## Outward shift of the neighbours and maximum atomic spin moment computed for a set of point defects in crystals that contain oxygen

The table lists the outward shift of the neighbours and maximum atomic spin moment of 9 point defects in crystals that contain oxygen, calculated with r2SCAN in VASP.

| crystal | crystal structure | defect | mean outward shift of neighbours (Å) | max. spin moment of an atom (μB) |
|---|---|---|---|---|
| ScAl2GaO6 | R3 | Al vacancy (site 1 of 2), cell of 39 atoms | 0.180 | 0.507 |
| MgTiO3 | C2/m | O vacancy (3-fold site), cell of 29 atoms | 0.113 | 0.599 |
| NbInO4 | P2/c | In-on-Nb antisite, cell of 24 atoms | 0.132 | 0.623 |
| HfTiO4 | P2_12_12 | Hf vacancy, cell of 23 atoms | 0.088 | 0.665 |
| YInO3 | R32 | Y vacancy, cell of 29 atoms | 0.148 | 0.665 |
| ZrHfO4 | I4_1/a | Zr vacancy, cell of 23 atoms | 0.029 | 0.671 |
| ZrHf3O8 | P-42m | Hf vacancy (site 1 of 2), cell of 23 atoms | 0.026 | 0.676 |
| InBO3 | R-3c | B vacancy, cell of 39 atoms | -0.050 | 0.796 |
| MnAl2O4 | spinel | O vacancy, cell of 27 atoms | -0.070 | 4.459 |

A larger outward shift of the neighbours generally went together with a smaller maximum atomic spin moment. The Y vacancy in YInO3 and the O vacancy in MgTiO3 did not follow this tendency. The Y vacancy in YInO3 had the larger outward shift of the neighbours of the two (0.148 Å against 0.113 Å), but its maximum atomic spin moment of 0.665 μB was larger than the 0.599 μB of the O vacancy in MgTiO3.